## Crystals of space group Pm and their calculated densities of states near the Fermi level

We consider 10 crystals of space group Pm. Their densities of states near the Fermi level were calculated at the PBEsol level with Quantum ESPRESSO 7.5 and are listed in the table. The column for the mean atomic mass is derived from the formula rather than from the calculations.

<table>
<tr><th>crystal</th><th>mean atomic mass (u)</th><th>DOS within 0.2 eV of the Fermi level (states/eV per atom)</th></tr>
<tr><td>Y2GaBSb4</td><td>93</td><td>0.31</td></tr>
<tr><td>NiPd3Ir2Si3</td><td>94</td><td>0.51</td></tr>
<tr><td>ZrTiW2Si4</td><td>77</td><td>0.65</td></tr>
<tr><td>CoPd5Si2Ge</td><td>80</td><td>0.46</td></tr>
<tr><td>Zn3Ni3Ge2</td><td>65</td><td>0.39</td></tr>
<tr><td>NiCu5Sn2</td><td>77</td><td>0.34</td></tr>
<tr><td>Ga4AsPN2</td><td>52</td><td>0.11</td></tr>
<tr><td>NaAgH2O2</td><td>27</td><td>0.05</td></tr>
<tr><td>AgPt</td><td>151</td><td>0.60</td></tr>
<tr><td>Si6GeC</td><td>32</td><td>0.10</td></tr>
</table>

The highest density of states near the Fermi level in the table belongs to ZrTiW2Si4 (0.65 states/eV per atom), and the lowest to NaAgH2O2 (0.05 states/eV per atom). As a rule, though not without exceptions, the crystals with the higher densities of states near the Fermi level also show the higher mean atomic masses. ZrTiW2Si4 runs against this trend. Its density of states near the Fermi level is higher than that of Y2GaBSb4 (0.65 states/eV per atom against 0.31 states/eV per atom), yet its mean atomic mass is lower (77 u against 93 u).